**Volume per atom and lattice parameter c, crystals of space group P4_2/n that contain boron**

Calculated with PBE in VASP 6.6.1: volume per atom and lattice parameter c for 8 crystals of space group P4_2/n that contain boron.

```json
[
  {"crystal": "TbFe4B4", "volume per atom (Å³)": 10.24, "c (Å)": 3.81},
  {"crystal": "CaFe4B4", "volume per atom (Å³)": 10.30, "c (Å)": 3.84},
  {"crystal": "SmCo4B4", "volume per atom (Å³)": 10.37, "c (Å)": 3.80},
  {"crystal": "TbNi4B4", "volume per atom (Å³)": 10.53, "c (Å)": 3.78},
  {"crystal": "LaCo4B4", "volume per atom (Å³)": 10.68, "c (Å)": 3.80},
  {"crystal": "LaFe4B4", "volume per atom (Å³)": 10.68, "c (Å)": 3.81},
  {"crystal": "SmNi4B4", "volume per atom (Å³)": 10.69, "c (Å)": 3.75},
  {"crystal": "NdNi4B4", "volume per atom (Å³)": 10.82, "c (Å)": 3.73}
]
```

A larger lattice parameter c generally goes with a smaller volume per atom here, though not in every case. LaFe4B4 and SmCo4B4 go against this: LaFe4B4 has the larger lattice parameter c (3.81 Å against 3.80 Å) but the larger volume per atom (10.68 Å³ against 10.37 Å³).